**Crystals of two elements compared by band gap and electronic permittivity**

For 6 crystals of two elements the table gives band gap and electronic permittivity. The numbers were calculated with r2SCAN+D4, run in the unnamed plane-wave code. Before these calculations, the structures had been relaxed with r2SCAN. The formula alone gives the mean atomic mass. It does not depend on the calculations.

| crystal | band gap (eV) | mean atomic mass (u) | electronic relative permittivity |
|---|---|---|---|
| ZnS (P6_3mc) | 2.7 | 48.7 | 5.419 |
| ZnS (R3m) | 2.8 | 48.7 | 5.391 |
| Al2O3 (C2/m) | 5.6 | 20.4 | 3.001 |
| Ga2Te5 (I4/m) | 1.3 | 111.1 | 12.084 |
| Ga2O3 (R-3c) | 3.6 | 37.5 | 4.006 |
| Ga2S3 (Cc) | 2.3 | 47.1 | 5.461 |

Looking at band gap, the range runs from 1.3 eV for Ga2Te5 up to 5.6 eV for Al2O3. The ranking by electronic permittivity is the ranking by band gap turned upside down, without exception.